The table below covers 7 crystals of space group R3m. The basal-plane thermal expansion coefficient at 300 K, elastic constant C12 and minimum direct gap in it were calculated with PBEsol, using VASP 6.6.1.

```json
[
  {"crystal": "Si7Ge", "basal-plane thermal expansion coefficient at 300 K (×10⁻⁶/K)": 3, "C12 (GPa)": 51.1, "minimum direct gap (eV)": 1.26},
  {"crystal": "KNbO3", "basal-plane thermal expansion coefficient at 300 K (×10⁻⁶/K)": 4, "C12 (GPa)": 95.8, "minimum direct gap (eV)": 2.99},
  {"crystal": "AlGa3P4", "basal-plane thermal expansion coefficient at 300 K (×10⁻⁶/K)": 5, "C12 (GPa)": 51.7, "minimum direct gap (eV)": 1.70},
  {"crystal": "GaBP2", "basal-plane thermal expansion coefficient at 300 K (×10⁻⁶/K)": 5, "C12 (GPa)": 51.6, "minimum direct gap (eV)": 1.22},
  {"crystal": "BeHgS2", "basal-plane thermal expansion coefficient at 300 K (×10⁻⁶/K)": 10, "C12 (GPa)": 43.4, "minimum direct gap (eV)": 0.83},
  {"crystal": "MgPbTeSe", "basal-plane thermal expansion coefficient at 300 K (×10⁻⁶/K)": 17, "C12 (GPa)": 32.8, "minimum direct gap (eV)": 0.89},
  {"crystal": "RbIO3", "basal-plane thermal expansion coefficient at 300 K (×10⁻⁶/K)": 43, "C12 (GPa)": 17.7, "minimum direct gap (eV)": 2.42}
]
```

If you sort by basal-plane thermal expansion coefficient at 300 K, the elastic constant C12 mostly goes down, so a larger basal-plane thermal expansion coefficient at 300 K tends to come with a lower elastic constant C12. Not every crystal fits, though. AlGa3P4 has a basal-plane thermal expansion coefficient at 300 K of 5 ×10⁻⁶/K against 3 ×10⁻⁶/K for Si7Ge, but its elastic constant C12, at 51.7 GPa, is higher than the 51.1 GPa of Si7Ge. The basal-plane thermal expansion coefficient at 300 K spans from 3 ×10⁻⁶/K for Si7Ge up to 43 ×10⁻⁶/K for RbIO3.